### Calculated longitudinal speed of sound, electron–phonon coupling constant and phonon-limited resistivity at 300 K for crystals that contain platinum

The table lists longitudinal speed of sound, electron–phonon coupling constant and phonon-limited resistivity at 300 K for 8 crystals that contain platinum, all calculated with PBEsol in the unnamed plane-wave code.

```
crystal   structure  longitudinal speed of sound (km/s)  electron–phonon coupling λ  resistivity from phonons at 300 K (μΩ cm)
CuPtMo2        Pmm2                                 5.4                       0.380                                         21
AgPtW2         Pmm2                                 4.7                       0.341                                         21
Pt7Sn         Fm-3m                                 4.1                       0.339                                         23
Pt3Ru3W2      P-6m2                                 5.5                       0.324                                         22
TaPt6Mo       P-6m2                                 4.8                       0.312                                         28
V7Pt          Im-3m                                 6.0                       0.294                                         17
TiPtSiGe     Pmn2_1                                 5.1                       0.281                                         51
Ag3Pt        I4/mmm                                 4.0                       0.098                                          2
```

The highest longitudinal speed of sound in the table is that of V7Pt (6.0 km/s), the lowest that of Ag3Pt (4.0 km/s). The electron–phonon coupling constant does not follow the longitudinal speed of sound in any obvious way across these crystals.